Calculated density and mean nearest-neighbour distance for crystals of space group R-3m that contain cobalt

The following table gives density and mean nearest-neighbour distance for 8 crystals of space group R-3m that contain cobalt, as calculated by MACE at the MACE-MPA-0 level. Mean atomic masses are obtained from the formulas and are independent of the calculations.

| crystal | density (g/cm³) | mean nearest-neighbour distance (Å) | mean atomic mass (u) |
|---|---|---|---|
| Co2Au3 | 15.17 | 2.7001 | 141.8 |
| Ta7Co6 | 14.36 | 2.5511 | 124.6 |
| TaCo3 | 12.19 | 2.5032 | 89.4 |
| Co2Ag3 | 9.57 | 2.7618 | 88.3 |
| Co2Cu3 | 8.91 | 2.5088 | 61.7 |
| Fe4Co | 7.95 | 2.4735 | 56.5 |
| CoNiSi2Ge2 | 6.17 | 2.3627 | 53.2 |
| LiCoO2 | 4.78 | 2.0000 | 24.5 |

Of all entries, Co2Ag3 has the largest mean nearest-neighbour distance, at 2.7618 Å, and LiCoO2 the smallest, at 2.0000 Å. In most cases, the larger the mean nearest-neighbour distance, the higher the density. One exception: mean nearest-neighbour distance is 2.7618 Å for Co2Ag3 and 2.5511 Å for Ta7Co6, while density is 9.57 g/cm³ for Co2Ag3 and 14.36 g/cm³ for Ta7Co6, so the density of Co2Ag3 is lower despite its larger mean nearest-neighbour distance. Mean nearest-neighbour distance neither rises nor falls consistently down the group in the series Co2Cu3 2.5088 Å, Co2Ag3 2.7618 Å, Co2Au3 2.7001 Å.